Crystals of space group P-6m2: computed density, density of states near the Fermi level and formation energy

Listed here are the density, density of states near the Fermi level and formation energy of 9 crystals of space group P-6m2. All values were obtained from PBEsol calculations run in GPAW.

<table>
<tr><th>crystal</th><th>density (g/cm³)</th><th>DOS within 0.2 eV of the Fermi level (states/eV per atom)</th><th>formation energy (eV/atom)</th></tr>
<tr><td>Li2CdGe</td><td>4.5</td><td>0.47</td><td>0.147</td></tr>
<tr><td>In2Ag3Au</td><td>11.2</td><td>0.23</td><td>−0.095</td></tr>
<tr><td>NbCo6W</td><td>11.5</td><td>0.96</td><td>−0.188</td></tr>
<tr><td>Ti2SiPb</td><td>7.2</td><td>0.63</td><td>−0.216</td></tr>
<tr><td>V6SiGe</td><td>6.4</td><td>1.26</td><td>−0.280</td></tr>
<tr><td>CoNiPd2Ge2</td><td>10.2</td><td>0.59</td><td>−0.335</td></tr>
<tr><td>ZrHfNi6</td><td>10.3</td><td>0.25</td><td>−0.519</td></tr>
<tr><td>BaPtSn</td><td>8.7</td><td>0.81</td><td>−0.723</td></tr>
<tr><td>Nb4WC2N3</td><td>9.7</td><td>0.35</td><td>−0.932</td></tr>
</table>

When density is compared with formation energy, no clear pattern is found for these crystals.